## Mean nearest-neighbour distance and density for crystals of space group Imm2

Calculated values of mean nearest-neighbour distance and density follow for 14 crystals of space group Imm2. Method: PBE+D3. Program: CP2K 2026.2. Mean atomic mass is taken from the formula rather than calculated.

| crystal | mean atomic mass (u) | mean nearest-neighbour distance (Å) | density (g/cm³) |
|---|---|---|---|
| In2B3N5 | 33 | 1.6996 | 6.1 |
| Ga2BiN3 | 65 | 2.0315 | 7.5 |
| In2B3P5 | 42 | 2.1085 | 4.3 |
| Ga3As2N | 62 | 2.1543 | 5.5 |
| In2B3As5 | 64 | 2.2197 | 5.6 |
| Al3AsP2 | 36 | 2.3836 | 2.8 |
| In2BSb3 | 101 | 2.4922 | 5.8 |
| Ge2Sn | 88 | 2.5663 | 5.2 |
| AlGaInSb3 | 96 | 2.7198 | 5.0 |
| In2AuSb3 | 132 | 2.7382 | 6.6 |
| AlIn2Sb3 | 104 | 2.7411 | 5.1 |
| GaIn2Sb3 | 111 | 2.7434 | 5.5 |
| ZnCd4Te5 | 115 | 2.7617 | 5.7 |
| GeSn2Pb3 | 155 | 2.8637 | 6.9 |

Crystals with a higher mean atomic mass mostly have a larger mean nearest-neighbour distance as well. One exception: Ga2BiN3 has a higher mean atomic mass than Al3AsP2, 65 u against 36 u, but a smaller mean nearest-neighbour distance, 2.0315 Å against 2.3836 Å. In2AuSb3 is another exception. It has the higher mean atomic mass (132 u against 111 u for GaIn2Sb3), yet its mean nearest-neighbour distance is smaller, at 2.7382 Å against 2.7434 Å. Of the crystals listed, GeSn2Pb3 has the largest mean nearest-neighbour distance (2.8637 Å). The smallest belongs to In2B3N5 (1.6996 Å). In the series In2B3N5 1.6996 Å, In2B3P5 2.1085 Å, In2B3As5 2.2197 Å, one element moves down a group and the mean nearest-neighbour distance rises at each step.